Density of states near the Fermi level and Fermi velocity of crystals of space group P-6m2

This table gives calculated density of states near the Fermi level and Fermi velocity for 13 crystals of space group P-6m2. The calculations used PBEsol and were run in VASP. The crystal structures were relaxed beforehand with PBE. The mean atomic mass is set by the formula alone, not by the calculations.

```
crystal	DOS within 0.2 eV of the Fermi level (states/eV per atom)	mean Fermi velocity (×10⁵ m/s)	mean atomic mass (u)
MnBC	0.316	4.674	25.92
FeBC	0.336	3.870	26.22
CaAlSi	0.352	6.528	31.72
RuBC	0.827	3.765	41.30
NbCrC2	0.584	3.010	42.23
TiMoN2	0.599	2.557	42.96
Ti2SeS	0.599	2.416	51.69
ZrMoN2	0.427	4.593	53.80
HfTiN2	0.494	4.995	63.59
HfNbC2	0.509	4.351	73.85
Fe2BiP	1.262	1.960	87.91
InCu2Sb	0.319	9.761	90.92
CuRu3	0.751	4.992	91.69
```

The density of states near the Fermi level mostly goes down as the Fermi velocity goes up. CuRu3 and FeBC run the other way. The Fermi velocity of CuRu3, at 4.992 ×10⁵ m/s, is higher than the 3.870 ×10⁵ m/s of FeBC, yet the density of states near the Fermi level of CuRu3 is higher, at 0.751 states/eV per atom against 0.336 states/eV per atom.